### Calculated longitudinal speed of sound, elastic constant C33 and Debye temperature of crystals of three elements

18 crystals of three elements listed. Their longitudinal speed of sound, elastic constant C33 and Debye temperature were calculated with PET-OMat-S, run in UPET.

| crystal | structure | longitudinal speed of sound (km/s) | C33 (GPa) | elastic Debye temperature (K) |
|---|---|---|---|---|
| Hf2Nb3N5 | P-6m2 | 7.1 | 675 | 614.54 |
| Fe3RuC4 | R3 | 6.9 | 482 | 632.38 |
| NbAlC2 | P4/mmm | 9.1 | 429 | 817.52 |
| HfWC | P3m1 | 4.9 | 394 | 365.26 |
| Hf3Si3N8 | R3 | 6.0 | 377 | 477.39 |
| Co2IrRu | P4/mmm | 5.5 | 357 | 458.12 |
| CoNi2Cu2 | R3m | 5.6 | 324 | 434.12 |
| Y2CN | R-3m | 6.5 | 235 | 488.15 |
| Co3Cu3Pt2 | P4mm | 4.6 | 232 | 347.17 |
| HfTiC | R3m | 5.0 | 216 | 361.71 |
| HfNiGe | P6_3mc | 4.8 | 202 | 367.02 |
| Al5InP6 | P3m1 | 6.9 | 160 | 466.05 |
| Pt4GeS5 | R-3m | 3.9 | 123 | 228.36 |
| CaWO4 | I4_1/a | 4.1 | 114 | 246.63 |
| NiRhPb4 | I422 | 2.8 | 106 | 156.01 |
| CoCuSn4 | P4/mmm | 3.5 | 101 | 209.71 |
| Sn4Se3S5 | R3m | 3.8 | 77 | 253.54 |
| VCrTe3 | R-3 | 3.5 | 75 | 215.41 |

Longitudinal speed of sound runs from 2.8 km/s for NiRhPb4 up to 9.1 km/s for NbAlC2. Sorting by Debye temperature roughly sorts by longitudinal speed of sound too. A higher Debye temperature mostly goes with a higher longitudinal speed of sound. Not all pairs follow. For HfNiGe, Debye temperature is 367.02 K and longitudinal speed of sound is 4.8 km/s. For HfTiC, Debye temperature is 361.71 K and longitudinal speed of sound is 5.0 km/s. So the higher Debye temperature comes with the lower longitudinal speed of sound here.